The table lists the lattice parameter b and lattice parameter c of 7 crystals of space group Immm that contain sulfur, calculated with AM05 in SIESTA.

```
crystal     b (Å)   c (Å)
MgCd2S3    5.3574  11.370
MgSn2S3    5.6908  12.020
MgPb2S3    5.8084  12.263
GePb2Se2S  5.9780  12.655
MgPb2Se2S  6.0136  12.567
CdPb2Se2S  6.0625  12.531
SnPb2Se2S  6.0658  12.851
```

The lattice parameter c is mostly larger where the lattice parameter b is larger, though not in every case. The tendency does not hold for CdPb2Se2S and GePb2Se2S. The lattice parameter b of CdPb2Se2S is larger, 6.0625 Å against 5.9780 Å, but its lattice parameter c, 12.531 Å, is smaller than that of GePb2Se2S, 12.655 Å. The mean lattice parameter c is 12.651 Å among the 4 crystals that contain selenium and 11.884 Å among the others.